For each of 6 crystals that contain cadmium, the band gap, Fermi velocity and mean nearest-neighbour distance were calculated with PBEsol using the unnamed plane-wave code and are given in the table below.

| crystal | band gap (eV) | mean Fermi velocity (×10⁵ m/s) | mean nearest-neighbour distance (Å) |
|---|---|---|---|
| CdPbTeS (Pmm2) | 0.0 | 5.74 | 2.94 |
| CdPbSeS (P4/mmm) | 0.0 | 6.71 | 2.84 |
| CdSnSe2 (P4/mmm) | 0.0 | 7.41 | 2.89 |
| ThCd2 (P6/mmm) | 0.0 | 4.62 | 3.05 |
| Cd2Ge (antifluorite) | 0.0 | 9.50 | 2.80 |
| LiCd (Fd-3m) | 0.0 | 10.37 | 2.86 |

Of all entries, ThCd2 has the largest mean nearest-neighbour distance (3.05 Å). The smallest belongs to Cd2Ge (2.80 Å). Sorting by mean nearest-neighbour distance shows a tendency: a larger mean nearest-neighbour distance is usually paired with a lower Fermi velocity. The tendency does not hold for CdSnSe2 and CdPbSeS. Although CdSnSe2 has the larger mean nearest-neighbour distance, 2.89 Å against 2.84 Å, its Fermi velocity of 7.41 ×10⁵ m/s is higher than the 6.71 ×10⁵ m/s of CdPbSeS.